## Table of volume per atom, band gap and effective hole mass for crystals of space group C2/m

For 9 crystals of space group C2/m, the volume per atom, band gap and effective hole mass were calculated with PBEsol, using the unnamed code, and are collected in the table.

| crystal | volume per atom (Å³) | band gap (eV) | hole mass (mₑ) |
|---|---|---|---|
| RuOs3P8 | 14.491 | 0.717 | 0.4 |
| Na7Ag2P3 | 36.189 | 0.368 | 1.1 |
| BaAuO2 | 17.590 | 1.153 | 1.1 |
| In2Ge2O7 | 13.010 | 1.994 | 1.2 |
| SiGeSn2O8 | 10.334 | 1.599 | 1.4 |
| Mg5Cd2O7 | 10.533 | 1.587 | 1.5 |
| La2GaAg3O6 | 16.336 | 2.069 | 1.5 |
| Mg2Nb2O7 | 13.475 | 3.405 | 1.5 |
| Cs6RbKI4Br4 | 48.350 | 3.800 | 1.9 |

The effective hole mass ranges from 0.4 mₑ for RuOs3P8 to 1.9 mₑ for Cs6RbKI4Br4. Crystals with a larger band gap mostly have a larger effective hole mass as well. An exception is seen for In2Ge2O7 and Mg5Cd2O7: In2Ge2O7 has the larger band gap of the two (1.994 eV against 1.587 eV), yet its effective hole mass is smaller (1.2 mₑ against 1.5 mₑ).

The synthesis of all of these crystals is not shown to be possible by such calculations. Some exist only on paper.